## Maximum atomic spin moment and gap between filled and empty levels of point defects in crystals that contain oxygen

For 15 point defects in crystals that contain oxygen, we collect here the maximum atomic spin moment and gap between filled and empty levels as obtained from PBEsol calculations carried out in VASP. The structures used here had previously been relaxed with PBE.

| crystal | crystal structure | defect | max. spin moment of an atom (μB) | gap between filled and empty levels (eV) |
|---|---|---|---|---|
| Zr3HfO8 | I-42m | Zr vacancy (site 1 of 2), cell of 23 atoms | 0.04 | 0.000 |
| ScGaIn2O6 | R3 | Pb-doped, cell of 40 atoms | 0.18 | 0.000 |
| ZrO2 | P4_2/nmc | Sb-doped, cell of 24 atoms | 0.23 | 0.206 |
| LaPO4 | I4_1/amd | Cl-doped, cell of 36 atoms | 0.28 | 1.083 |
| MgZnO2 | Pmn2_1 | Mg vacancy, +0.8% biaxial strain in the (001) plane, cell of 31 atoms | 0.30 | 0.000 |
| LaTaO4 | Cmc2_1 | P-doped, cell of 24 atoms | 0.30 | 0.482 |
| BaTiO3 | Amm2 | P-doped, cell of 30 atoms | 0.32 | 0.643 |
| GaIn3O6 | R3 | 8.33% P | 0.33 | 0.000 |
| W3MoO12 | P4 | 8.33% N | 0.39 | 0.000 |
| GeSn3O8 | Cmmm | Sn vacancy (site 2 of 2), cell of 23 atoms | 0.47 | 0.000 |
| Nb2O5 | C2/c | N-doped, cell of 28 atoms | 0.48 | 0.410 |
| TiO2 | C222_1 | Ti vacancy, cell of 35 atoms | 0.50 | 0.074 |
| SiGe3O8 | P2/m | 6.25% N | 0.54 | 0.351 |
| LiNbO3 | R3c | Nb-on-Li antisite, cell of 40 atoms | 0.77 | 0.044 |
| Li2MgMn3O8 | R-3m | Li-on-Mn antisite, cell of 28 atoms | 2.75 | 0.000 |

At one end of the range stands the Li-on-Mn antisite in Li2MgMn3O8, with a maximum atomic spin moment of 2.75 μB, and at the other the Zr vacancy in Zr3HfO8, with 0.04 μB. For these crystals, the maximum atomic spin moment and the gap between filled and empty levels appear to vary independently of one another.